### Crystals of space group P3m1: elastic constant C13, bulk modulus, elastic constant C33 and lattice parameter a

Here you will find 11 crystals of space group P3m1, each with its elastic constant C13, bulk modulus, elastic constant C33 and lattice parameter a as calculated in LAMMPS at the Stillinger-Weber level.

| crystal | C13 (GPa) | bulk modulus (GPa) | C33 (GPa) | a (Å) |
|---|---|---|---|---|
| HgCdTe2 | 28.80 | 42.43 | 69.6 | 4.575 |
| Cd4Se3S | 29.92 | 55.36 | 106.3 | 4.238 |
| Cd6Te2SeS3 | 30.56 | 51.27 | 99.9 | 4.283 |
| Cd5HgSe4S2 | 31.55 | 55.71 | 104.3 | 4.226 |
| Zn2CdTe3 | 32.15 | 49.78 | 75.6 | 4.405 |
| Hg4TeSe3 | 34.94 | 48.09 | 76.9 | 4.365 |
| Zn3Hg3Te5S | 36.70 | 48.42 | 81.3 | 4.318 |
| ZnHg2Te2S | 39.04 | 51.45 | 87.1 | 4.318 |
| Zn5HgSe6 | 40.69 | 61.77 | 95.8 | 4.054 |
| Zn3Hg3TeS5 | 61.55 | 87.85 | 123.7 | 4.083 |
| Zn4SeS3 | 63.23 | 83.86 | 133.9 | 3.879 |

Of all the crystals listed, HgCdTe2 comes out with the largest lattice parameter a (4.575 Å), while Zn4SeS3 has the smallest (3.879 Å). The lattice parameter a mostly falls as the bulk modulus rises. It does not hold for Zn2CdTe3 and Hg4TeSe3. Here the crystal with the higher bulk modulus, Zn2CdTe3 (49.78 GPa against 48.09 GPa), is also the one whose lattice parameter a is larger (4.405 Å against 4.365 Å).